Table of band gap and mean nearest-neighbour distance for films with (110) faces that contain chlorine

The table below lists the band gap and mean nearest-neighbour distance of 11 films with (110) faces that contain chlorine, calculated with r2SCAN in the unnamed plane-wave code.

\begin{tabular}{lrrrr}
\hline
crystal & crystal structure & film & band gap (eV) & mean nearest-neighbour distance (Å) \\
\hline
CuCl(110) & zinc blende & 7.5 Å & 1.96 & 2.22 \\
LiCl(110) & rock salt & 8.9 Å & 5.80 & 2.44 \\
ThCl4(110) & I4\_1/amd & 9.0 Å & 4.11 & 2.69 \\
AgCl(110) & rock salt & 15.4 Å & 1.51 & 2.71 \\
K3Ag2Cl5(110) & – & 11 Å, Ag at the surface & 2.83 & 2.85 \\
K3Na2Cl5(110) & – & 11 Å, Na at the surface & 4.68 & 2.94 \\
SrCl2(110) & fluorite & 22.0 Å & 5.36 & 2.98 \\
KCl(110) & rock salt & 20.3 Å & 5.18 & 3.11 \\
Rb2K3Cl5(110) & – & 11 Å, Rb at the surface & 5.06 & 3.14 \\
BaSrBiCl(110) & P4/mmm & 9.9 Å & 0.75 & 3.28 \\
Cs4TlCl5(110) & I4 & 15.1 Å & 4.59 & 3.29 \\
\hline
\end{tabular}

Within this table, band gap cannot be predicted from mean nearest-neighbour distance in any evident way. A pair with nearly identical mean nearest-neighbour distance is ThCl4(110) and AgCl(110), at 2.69 Å and 2.71 Å. Their values of band gap, 4.11 eV and 1.51 eV, are quite different.